**Calculated effective hole mass, effective electron mass and minimum direct gap for a set of crystals of three elements**

SIESTA calculations with PBE give the effective hole mass, effective electron mass and minimum direct gap of the 13 crystals of three elements listed here. The mean atomic mass requires no calculation beyond the formula.

```
crystal      structure  hole mass (mₑ)  mean atomic mass (u)  electron mass (mₑ)  minimum direct gap (eV)
TiSiO4            R-3m            1.13                    23               1.216                    3.206
Sc2PbTe4          Pnma            0.36                   115               0.503                    0.739
Si3SnO8             C2            3.14                    28               0.713                    3.035
Zn5CdO6           P3m1            0.43                    45               0.105                    0.302
CsAgCl2           Cmcm            1.40                    78               0.390                    2.886
NbVO5               Cm            2.19                    32               1.408                    1.938
MgCd2Se3          P3m1            0.27                    81               0.108                    1.087
HfCdO3             R32            1.60                    68               0.327                    2.472
Li2SiO3         Cmc2_1            2.45                    15               0.539                    5.361
LiZnP     half-Heusler            0.22                    34               0.290                    1.521
Ga3InN4             Pm            0.29                    48               0.098                    0.814
Al5InN6           P3m1            0.76                    28               0.389                    1.521
ZrHfS4            Pmmn            0.38                    66               0.513                    0.768
```

Crystals with a larger minimum direct gap mostly have a larger effective hole mass as well. LiZnP and Zn5CdO6 run against this trend. The minimum direct gap of LiZnP is larger (1.521 eV against 0.302 eV), but its effective hole mass is smaller (0.22 mₑ against 0.43 mₑ). The 3 crystals that contain silicon have a mean minimum direct gap of 3.867 eV, against 1.405 eV for the rest. Among these crystals, Li2SiO3 shows the largest minimum direct gap and Zn5CdO6 the smallest, with 5.361 eV and 0.302 eV.